## Crystals that contain yttrium and their calculated shear modulus, density, elastic constant C44 and maximum zone-centre phonon frequency without LO shift

This table gives the shear modulus, density, elastic constant C44 and maximum zone-centre phonon frequency without LO shift of 19 crystals that contain yttrium, as obtained from PBE calculations carried out in the unnamed plane-wave code. The densities here are likely slightly too low, because PBE usually gives volumes slightly larger than measured.

| crystal | structure | shear modulus (GPa) | density (g/cm³) | C44 (GPa) | max. phonon at Γ, no LO shift (cm⁻¹) |
|---|---|---|---|---|---|
| Y3ScHg4 | Im-3m | 27.0 | 9.26 | 37.5 | 155.55 |
| Y3ScAu4 | Im-3m | 28.6 | 10.12 | 36.0 | 161.01 |
| YTe | rock salt | 21.9 | 6.12 | 7.3 | 165.04 |
| Y3ScRh4 | Im-3m | 34.2 | 7.74 | 40.1 | 199.19 |
| Y5Si3Ge | P6_3/mcm | 40.1 | 4.74 | 44.6 | 254.13 |
| YScSi | I4/mmm | 49.2 | 3.92 | 45.2 | 272.26 |
| Y2Al8Co | P4/mmm | 66.9 | 3.78 | 64.5 | 380.81 |
| Y2ScInN4 | I4/mmm | 110.3 | 6.00 | 122.2 | 501.46 |
| Y2ScGaN4 | I4/mmm | 107.3 | 5.53 | 120.5 | 545.23 |
| YGaN2 | P-4m2 | 35.3 | 5.18 | 32.4 | 584.02 |
| YSc3InN5 | R3m | 117.9 | 5.46 | 102.3 | 603.74 |
| YSc4N5 | I4/mmm | 142.2 | 4.61 | 151.1 | 617.41 |
| Y2Sc3N5 | I4/mmm | 133.9 | 4.92 | 140.2 | 624.76 |
| YAlO3 | R32 | 73.4 | 4.67 | 68.8 | 678.25 |
| YAlO3 | cubic perovskite | 136.8 | 5.32 | 145.9 | 753.30 |
| Y2ScBN4 | I4/mmm | 80.9 | 4.76 | 78.6 | 788.00 |
| La2YAl3O9 | P4/mmm | 129.5 | 6.06 | 147.0 | 790.67 |
| CsYWMoO8 | P3m1 | 12.0 | 3.85 | 9.7 | 964.84 |
| YB6 | Pm-3m | 79.5 | 3.71 | 35.2 | 1331.54 |

Of all entries, YSc4N5 shows the highest elastic constant C44, at 151.1 GPa, while YTe shows the lowest elastic constant C44, at 7.3 GPa. Looking down the table, one sees that the shear modulus mostly follows the elastic constant C44: crystals with a higher elastic constant C44 usually have a higher shear modulus. The trend does not hold for Y5Si3Ge and YB6. Although Y5Si3Ge has the higher elastic constant C44 of the two (44.6 GPa against 35.2 GPa), its shear modulus is lower than that of YB6 (40.1 GPa against 79.5 GPa). For the 7 crystals that contain nitrogen, the mean elastic constant C44 comes to 106.8 GPa. The other crystals give a mean of 56.8 GPa.